**The band gaps of crystals that contain magnesium from calculation**

Here we turn to 9 crystals that contain magnesium. Their band gaps, as listed in the table, come from calculations with RPBE performed in VASP. Relaxation of the crystal structures had been carried out with r2SCAN before the present calculations. Only the mean atomic mass is independent of the calculations. It is obtained from the formula of each crystal.

| crystal | mean atomic mass (u) | band gap (eV) |
|---|---|---|
| Mg2SiGeO6 (R3) | 24.5 | 3.9 |
| Mg2TiGeO6 (R3) | 26.5 | 3.1 |
| Mg2GeSnO6 (R3) | 33.6 | 2.8 |
| Mg2ZnCdO4 (P4/mmm) | 36.3 | 0.3 |
| Mg2HfGeO6 (R3) | 39.6 | 4.5 |
| Mg4TeS3 (Pm) | 40.1 | 2.3 |
| Mg2ZnCdS4 (P4/mmm) | 44.3 | 0.0 |
| Mg3Zn2CdSe3S3 (P31m) | 54.1 | 2.0 |
| Mg2ZnCdSe4 (P4/mmm) | 67.8 | 0.0 |

Where the mean atomic mass is higher, the band gap is usually smaller. A comparison of Mg2HfGeO6 with Mg2TiGeO6 runs the other way. With 39.6 u against 26.5 u, the mean atomic mass of Mg2HfGeO6 is higher, while its band gap, 4.5 eV against 3.1 eV, is larger. Between Mg2HfGeO6 and Mg4TeS3, the mean atomic mass hardly differs (39.6 u compared with 40.1 u), while the band gap differs markedly (4.5 eV compared with 2.3 eV). Of the crystals listed, 4 contain cadmium. Their mean band gap is 0.6 eV, against 3.3 eV for the remainder.

As a rule, RPBE gives band gaps that are smaller than those found by measurement.